The data set covers 10 crystals that contain oxygen. Their density and mean nearest-neighbour distance are computed values, from PET-OMAD-S+D3(BJ) calculations run in UPET. Please note that the mean atomic mass is fixed by the formula alone and is not one of the calculated quantities.

```
crystal     structure  density (g/cm³)  mean nearest-neighbour distance (Å)  mean atomic mass (u)
Y2GaInO6        P-6m2             5.87                                2.049                    46
LuYV2O8         I-4m2             5.34                                1.794                    41
SrCaO2          P-6m2             4.56                                2.423                    40
Sc2TaVO8          I-4             6.03                                1.864                    37
GeO2           rutile             6.23                                1.879                    35
MgZnO2             Cm             4.35                                1.955                    30
CaTiO3         I4/mcm             4.18                                2.020                    27
ZnAl2O4        spinel             4.67                                1.912                    26
Li8ZrSnO8        Amm2             3.62                                1.915                    22
KSi2BO6    P2_12_12_1             2.81                                1.645                    20
```

As a rule, though not without exception, a higher density is accompanied by a higher mean atomic mass in this set. GeO2 and LuYV2O8 go against this tendency. The density of GeO2 is higher (6.23 g/cm³ compared with 5.34 g/cm³), but its mean atomic mass, at 35 u, is lower than the 41 u of LuYV2O8.

LuYV2O8 is less dense than GeO2 although its atoms are heavier, because they take up more room: 12.79 Å³ per atom against 9.30 Å³. At 6.23 g/cm³, the density of GeO2 is the highest in the table, whereas that of KSi2BO6, at 2.81 g/cm³, is the lowest.

Please bear in mind that some of these crystals exist only on paper, and calculations like these do not show which can be made.